**Band gap, surface energy and mean nearest-neighbour distance for films that contain aluminium: calculated values**

Here we have 7 films that contain aluminium. Their band gap, surface energy and mean nearest-neighbour distance were computed with PBE, using VASP.

| crystal | crystal structure | film | band gap (eV) | surface energy (J/m²) | mean nearest-neighbour distance (Å) |
|---|---|---|---|---|---|
| AlNO4(100) | I-4 | 4.6 Å | 3.0 | -0.8 | 1.415 |
| GaAlN2(010) | Cm | 4.8 Å | 1.5 | 2.0 | 1.853 |
| AlNiCu(11-20) | P3m1 | 4.0 Å | 0.0 | 1.6 | 2.434 |
| AlInSbP(11-20) | P3m1 | 8.6 Å | 1.2 | 0.4 | 2.483 |
| Al2SbAs(11-20) | R3m | 4.2 Å | 1.7 | 0.5 | 2.483 |
| LaAl2Pb2(10-11) | P-3m1 | 7.3 Å | 0.0 | 0.3 | 2.929 |
| Ba2AlSb(010) | Amm2 | 10.5 Å | 0.0 | 0.6 | 3.162 |

For the mean nearest-neighbour distance, the extremes are Ba2AlSb(010) (3.162 Å) and AlNO4(100) (1.415 Å). For most of these crystals, a larger band gap goes along with a smaller mean nearest-neighbour distance. Look at AlInSbP(11-20) and AlNiCu(11-20) to see that the rule is not strict: AlInSbP(11-20) has a larger band gap (1.2 eV against 0.0 eV), but a larger mean nearest-neighbour distance (2.483 Å against 2.434 Å).